Calculated minimum optical phonon frequency, elastic constant C44, elastic constant C11 and maximum zone-centre phonon frequency without LO shift of crystals of three elements

The following values of minimum optical phonon frequency, elastic constant C44, elastic constant C11 and maximum zone-centre phonon frequency without LO shift for 12 crystals of three elements are calculated, not measured. The calculations used HSEsol as implemented in the unnamed code.

| crystal | min. optical phonon at Γ (cm⁻¹) | C44 (GPa) | C11 (GPa) | max. phonon at Γ, no LO shift (cm⁻¹) |
|---|---|---|---|---|
| Y3CdN (Pm-3m) | 104.28 | 73.19 | 182 | 357 |
| Y3MgN (Pm-3m) | 114.94 | 61.49 | 130 | 330 |
| InCuSn (half-Heusler) | 119.03 | 25.74 | 112 | 150 |
| NiPd2Sn (P4/mmm) | 113.98 | 82.34 | 263 | 228 |
| MgScCu2 (Heusler) | 94.14 | 50.74 | 119 | 278 |
| InNiSn (half-Heusler) | 146.62 | 45.50 | 177 | 188 |
| Y3ZnN (Pm-3m) | 94.23 | 67.01 | 189 | 385 |
| Fe2PtSn (F-43m) | 147.57 | 78.90 | 211 | 186 |
| SrNiCl6 (R-3m) | −38.76 | 17.52 | 11 | 374 |
| Y3CuN (Pm-3m) | 66.18 | 30.14 | 87 | 378 |
| SrNiBr6 (R-3m) | −32.07 | 14.19 | 11 | 295 |
| InAuSn (half-Heusler) | 117.16 | 19.81 | 105 | 120 |

The 5 crystals that contain tin have a mean elastic constant C11 of 174 GPa. For the remainder the mean is 104 GPa. On the whole, the elastic constant C44 tends to be higher where the elastic constant C11 is higher. Compare InCuSn and Y3CuN: the elastic constant C11 is higher for InCuSn (112 GPa as opposed to 87 GPa), yet the elastic constant C44 of InCuSn is lower, at 25.74 GPa against 30.14 GPa.

In this table of phonon frequencies, negative entries represent imaginary frequencies and point to an instability of the structure in its present form.